Maximum shift of a host atom and defect formation energy of point defects in crystals that contain zinc

The table lists maximum shift of a host atom and defect formation energy for 14 point defects in crystals that contain zinc, calculated with SevenNet-0 in SevenNet 0.13.0.

| crystal | crystal structure | defect | max. shift of a host atom (Å) | defect formation energy (eV) |
|---|---|---|---|---|
| ZnSiN2 | P3m1 | Zn interstitial, cell of 37 atoms | 1.34 | 4.65 |
| ZnO | P4_2/mnm | O interstitial, +3% biaxial strain in the (001) plane, cell of 33 atoms | 0.80 | 1.50 |
| TiZnO3 | R-3 | O interstitial, cell of 41 atoms | 0.76 | 1.79 |
| Zn3CdSn2O8 | Pm | O interstitial, cell of 29 atoms | 0.62 | 1.49 |
| ZnGeAs2 | I-42d | As vacancy, cell of 31 atoms | 0.53 | 1.52 |
| Zn3BeO4 | I-42m | O vacancy, cell of 31 atoms | 0.41 | 4.71 |
| MgZnSnO4 | Imma | O vacancy (next to 1 Mg, 2 Sn and 1 Zn), cell of 27 atoms | 0.39 | 5.07 |
| MgZn2O3 | I-4m2 | Mg vacancy, cell of 29 atoms | 0.29 | 7.93 |
| ScZn3AlO6 | R3m | Al-on-Zn antisite (site 2 of 3), cell of 33 atoms | 0.26 | -2.65 |
| MgHf2ZnO6 | R3 | Mg vacancy, cell of 39 atoms | 0.24 | 7.14 |
| ZnCdHgS3 | P3m1 | F interstitial, cell of 25 atoms | 0.14 | -1.67 |
| MgZnO2 | R-3m | Zn vacancy, cell of 51 atoms | 0.13 | 2.76 |
| ZnGa2O4 | spinel | Ga-on-Zn antisite, cell of 28 atoms | 0.07 | 0.39 |
| Sc6ZnGeN8 | P-42m | Zn-on-Sc antisite (site 3 of 3), cell of 32 atoms | 0.04 | 4.27 |

Of all entries, the Zn interstitial in ZnSiN2 shows the largest maximum shift of a host atom (1.34 Å) and the Zn-on-Sc antisite in Sc6ZnGeN8 the smallest (0.04 Å). No clear link between defect formation energy and maximum shift of a host atom appears in these data. Defects are neutral, and the pure elements serve as the source and sink for exchanged atoms.